Band gap and mean nearest-neighbour distance for films that contain phosphorus

Calculated values of band gap and mean nearest-neighbour distance follow for 9 films that contain phosphorus. Method: PBE. Program: Quantum ESPRESSO 7.5.

```
crystal	crystal structure	film	band gap (eV)	mean nearest-neighbour distance (Å)
B2PN(11-20)	P3m1	5.8 Å	0.87	1.5702
Ga2AsP(11-20)	P3m1	7.9 Å	1.56	2.3779
Bi4PClO4(010)	C2/m	5.8 Å	0.00	2.3203
AlP(0001)	R-3m	19.7 Å	0.00	2.3393
ScAlAsP(100)	Pmn2_1	6.1 Å	0.87	2.4211
RuP4(001)	P-1	11.7 Å	0.25	2.2300
Ta2AsP(010)	Imm2	6.8 Å	0.00	2.5233
LaNi2P2(100)	I4/mmm	6.0 Å	0.00	2.3764
MoP2(100)	C2/m	11.2 Å	0.00	2.4137
```

No clear pattern links the mean nearest-neighbour distance to the band gap among these crystals. Of the crystals listed, Ta2AsP(010) has the largest mean nearest-neighbour distance (2.5233 Å). The smallest belongs to B2PN(11-20) (1.5702 Å).